### Crystals that contain silver: volume per atom and density

The values in this table are volume per atom and density for 14 crystals that contain silver, calculated in the unnamed code at the PBE level. The average atomic mass is just a consequence of the composition, so it is not an output of the calculations.

\begin{tabular}{lrrrr}
\hline
crystal & structure & mean atomic mass (u) & volume per atom (Å³) & density (g/cm³) \\
\hline
Li3AgB5 & Cmmm & 20.3 & 12.38 & 2.7 \\
AgPdCl3 & P4mm & 64.1 & 25.98 & 4.1 \\
BaAg2GeS4 & I-42m & 69.2 & 24.25 & 4.7 \\
AgO3 & P6\_3/mmc & 39.0 & 12.97 & 5.0 \\
ZrGa3Ag & Pm-3m & 81.7 & 22.61 & 6.0 \\
AgSi & R-3m & 68.0 & 16.67 & 6.8 \\
AgAs2 & I4/mmm & 85.9 & 20.72 & 6.9 \\
CdAg2 & cubic Laves & 109.4 & 20.23 & 9.0 \\
AgBi2 & cubic Laves & 175.3 & 32.01 & 9.1 \\
Sc2AgAu3 & P6/mmm & 131.4 & 21.86 & 10.0 \\
Ag2Ir & R-3m & 136.0 & 16.34 & 13.8 \\
Cu3AgPd4Pt2Ir2 & Cm & 124.9 & 14.66 & 14.1 \\
Ta3Ag & P6\_3/mmc & 162.7 & 18.11 & 14.9 \\
Ta3Ag & P4/mmm & 162.7 & 17.92 & 15.1 \\
\hline
\end{tabular}

- The density and the mean atomic mass broadly move together here. A higher density usually means a higher mean atomic mass, though not in every case.
- Cu3AgPd4Pt2Ir2 and AgBi2 are a case where the trend breaks. Although Cu3AgPd4Pt2Ir2 has the higher density, at 14.1 g/cm³ versus 9.1 g/cm³, its mean atomic mass is lower, at 124.9 u versus 175.3 u.
- AgBi2 ends up less dense even though its atoms weigh more on average. They are simply spread out more, with a volume per atom of 32.01 Å³ against 14.66 Å³ for Cu3AgPd4Pt2Ir2. Because density is mean atomic mass over volume per atom, this is enough to put AgBi2 below Cu3AgPd4Pt2Ir2.
- CdAg2 and AgBi2 have nearly the same density (9.0 g/cm³ and 9.1 g/cm³), but their mean atomic masses differ clearly, at 109.4 u and 175.3 u.
- At the top end of the density column sits Ta3Ag (P4/mmm) with 15.1 g/cm³. At the bottom end sits Li3AgB5 with 2.7 g/cm³.

Keep in mind that volumes from PBE tend to be slightly larger than measured, which makes the densities slightly too low.